Density of states near the Fermi level and density of crystals of three elements

We report the density of states near the Fermi level and density of 20 crystals of three elements, calculated at the PBE level with SIESTA. Unlike the other columns, the mean atomic mass follows from the composition.

\begin{tabular}{lrrr}
\hline
crystal & DOS within 0.2 eV of the Fermi level (states/eV per atom) & mean atomic mass (u) & density (g/cm³) \\
\hline
W3P2C (R32) & 0.42 & 104.25 & 12.94 \\
GaNi3Hg2 (P4/mmm) & 0.57 & 107.83 & 12.49 \\
HfNbN2 (P4/mmm) & 0.45 & 74.85 & 10.96 \\
Fe3Co2Pt (P-3m1) & 1.09 & 80.08 & 10.56 \\
Al2RhIr (Heusler) & 0.33 & 87.27 & 10.55 \\
NiAu3Sn4 (P2/m) & 0.40 & 140.56 & 10.46 \\
HfVNi6 (P-6m2) & 0.70 & 72.70 & 10.03 \\
Tl2CO (P3m1) & 0.23 & 109.19 & 9.19 \\
FeNiB (Ima2) & 0.75 & 41.78 & 7.69 \\
NiCuGe2 (Pnnm) & 0.41 & 66.87 & 7.35 \\
Zn2TeSe (R-3m) & 0.28 & 84.33 & 6.37 \\
Ni3RuSi4 (Pm) & 0.23 & 48.69 & 6.37 \\
Sr2InPd2 (C2/c) & 0.45 & 100.58 & 6.34 \\
Li3Ga2Ag3 (P-6m2) & 0.36 & 60.48 & 6.13 \\
La2Al3Pb (Pmm2) & 0.43 & 94.33 & 5.83 \\
HfTi3Si4 (Pmmm) & 0.55 & 54.30 & 5.81 \\
NiPdSi4 (P4/mmm) & 0.33 & 46.24 & 5.11 \\
CoNiSi4 (P4/mmm) & 0.20 & 38.33 & 4.84 \\
TlO4F (F-43m) & 2.33 & 47.90 & 4.67 \\
NaLi6Sc (R-3m) & 0.82 & 13.70 & 1.03 \\
\hline
\end{tabular}

The density ranges from 1.03 g/cm³ for NaLi6Sc to 12.94 g/cm³ for W3P2C. Crystals with a higher density tend to have a higher mean atomic mass as well. An exception appears for HfVNi6 and Sr2InPd2, where HfVNi6 has the higher density (10.03 g/cm³ against 6.34 g/cm³) but a lower mean atomic mass (72.70 u against 100.58 u). The lower density of Sr2InPd2 compared with HfVNi6 follows from its volume per atom of 26.350 Å³ against 12.039 Å³, which outweighs its heavier atoms.